Crystals of space group C2 and their density, mean nearest-neighbour distance and formation energy

For 10 crystals of space group C2, the density, mean nearest-neighbour distance and formation energy were calculated with MACE-MPA-0, using MACE. The results are given in the following table. Values of the mean atomic mass were taken from the chemical formula and did not come from the calculations.

```json
[
  {"crystal": "AuB3O6", "density (g/cm³)": 4.4, "mean nearest-neighbour distance (Å)": 1.445, "formation energy (eV/atom)": -1.86, "mean atomic mass (u)": 32.5},
  {"crystal": "InB3O6", "density (g/cm³)": 3.2, "mean nearest-neighbour distance (Å)": 1.450, "formation energy (eV/atom)": -2.36, "mean atomic mass (u)": 24.3},
  {"crystal": "Si2Ge3SnN8", "density (g/cm³)": 5.1, "mean nearest-neighbour distance (Å)": 1.798, "formation energy (eV/atom)": -0.30, "mean atomic mass (u)": 36.1},
  {"crystal": "Ti2SnO6", "density (g/cm³)": 2.9, "mean nearest-neighbour distance (Å)": 1.837, "formation energy (eV/atom)": -2.61, "mean atomic mass (u)": 34.5},
  {"crystal": "Zn2GeO3", "density (g/cm³)": 5.4, "mean nearest-neighbour distance (Å)": 1.940, "formation energy (eV/atom)": -1.37, "mean atomic mass (u)": 41.9},
  {"crystal": "Ti3Se2O4", "density (g/cm³)": 2.7, "mean nearest-neighbour distance (Å)": 1.947, "formation energy (eV/atom)": -2.34, "mean atomic mass (u)": 40.6},
  {"crystal": "Si3C", "density (g/cm³)": 2.6, "mean nearest-neighbour distance (Å)": 1.948, "formation energy (eV/atom)": 0.43, "mean atomic mass (u)": 24.1},
  {"crystal": "Zr3Hf2VN6", "density (g/cm³)": 9.1, "mean nearest-neighbour distance (Å)": 2.233, "formation energy (eV/atom)": -1.63, "mean atomic mass (u)": 63.8},
  {"crystal": "SiSe2", "density (g/cm³)": 3.2, "mean nearest-neighbour distance (Å)": 2.314, "formation energy (eV/atom)": -0.28, "mean atomic mass (u)": 62.0},
  {"crystal": "Sn2Pb3Te3SeS", "density (g/cm³)": 7.1, "mean nearest-neighbour distance (Å)": 3.072, "formation energy (eV/atom)": -0.41, "mean atomic mass (u)": 135.3}
]
```

Crystals with a higher mean atomic mass generally also had a larger mean nearest-neighbour distance. An exception to this tendency was Si2Ge3SnN8: its mean atomic mass was higher than that of Si3C (36.1 u against 24.1 u), yet its mean nearest-neighbour distance was smaller (1.798 Å against 1.948 Å). The mean nearest-neighbour distance ranged from 1.445 Å for AuB3O6 to 3.072 Å for Sn2Pb3Te3SeS.